**Computed defect formation energy, density of states near the Fermi level and maximum shift of a host atom for point defects in crystals that contain tellurium**

I computed the defect formation energy, density of states near the Fermi level and maximum shift of a host atom for 12 point defects in crystals that contain tellurium with PBEsol, using the unnamed plane-wave code, and collect the results in the following table.

```
crystal     crystal structure                                                       defect  defect formation energy (eV)  DOS within 0.4 eV of the Fermi level (states/eV per atom)  max. shift of a host atom (Å)
Re3MoTe4S4                R3m                            Re interstitial, cell of 49 atoms                         3.959                                                      0.210                          1.308
ReMoTe2S2                Imm2                            Re interstitial, cell of 25 atoms                         3.414                                                      0.388                          0.854
ZrTaTe2Se2               P2/m                          Zr-on-Se antisite, cell of 24 atoms                         1.755                                                      0.531                          0.221
Cd3Te2Se                   C2  Te-on-Cd antisite (next to 2 Se and 2 Te), cell of 24 atoms                         1.725                                                      0.074                          1.036
AlCd2AgTe4               Pmm2                            Al interstitial, cell of 33 atoms                         1.478                                                      0.118                          0.578
Ag3BiTe4                 C2/m         Te vacancy (next to 4 Ag and 2 Bi), cell of 23 atoms                         1.123                                                      0.391                          0.210
MnTe                NiAs type                            Mn interstitial, cell of 37 atoms                         1.095                                                      0.513                          0.166
Ga2FeTe4                P-42m                            Fe interstitial, cell of 29 atoms                         0.894                                                      0.525                          0.101
GeSb2Te4                 R-3m         Te vacancy (next to 3 Sb and 3 Te), cell of 27 atoms                         0.687                                                      0.519                          0.468
PdTe2               CdI2 type                                 Pd vacancy, cell of 26 atoms                         0.598                                                      0.473                          0.169
Cu3SbTe4                I-42m                          Cu-on-Sb antisite, cell of 40 atoms                         0.209                                                      0.467                          0.292
Ag2Te                  P2_1/c                   Ag vacancy (8-fold site), cell of 23 atoms                         0.135                                                      0.275                          0.143
```

The defect formation energy ranges from 0.135 eV for the Ag vacancy in Ag2Te up to 3.959 eV for the Re interstitial in Re3MoTe4S4. In most cases, the crystal with the larger maximum shift of a host atom also has the higher defect formation energy. One counterexample is the Cu-on-Sb antisite in Cu3SbTe4 compared with the Mn interstitial in MnTe. Its maximum shift of a host atom is larger (0.292 Å versus 0.166 Å), while its defect formation energy is lower (0.209 eV versus 1.095 eV). Each defect is neutral, and any atom added or removed is exchanged with its pure element.